# The effective electron mass, lattice parameter a and density of crystals of space group P4/nmm that contain fluorine

For this report, the effective electron mass, lattice parameter a and density of 6 crystals of space group P4/nmm that contain fluorine were calculated with rev-vdW-DF2 using CP2K 2026.2, and the results are collected in the following table.

```
crystal  electron mass (mₑ)  a (Å)  density (g/cm³)
SrClF                  0.55   4.14              4.0
SrBrF                  0.32   4.23              4.7
SrIF                   0.30   4.27              4.8
BaGeF4                 0.69   4.34              4.9
BaIF                   0.48   4.68              5.4
PbIF                   0.38   4.28              7.1
```

There is a tendency in the table for a higher density to go together with a larger lattice parameter a, even if not every crystal fits it. Not all crystals fit this pattern, as the case of PbIF and BaGeF4 shows: the density of PbIF is higher (7.1 g/cm³ against 4.9 g/cm³), while its lattice parameter a is smaller (4.28 Å against 4.34 Å).

For the series SrClF 4.0 g/cm³, SrBrF 4.7 g/cm³, SrIF 4.8 g/cm³, in which a single element moves down its group of the periodic table, each step brings an increase in density. The two ends of the range of density are PbIF, with the highest density of 7.1 g/cm³, and SrClF, with the lowest density of 4.0 g/cm³.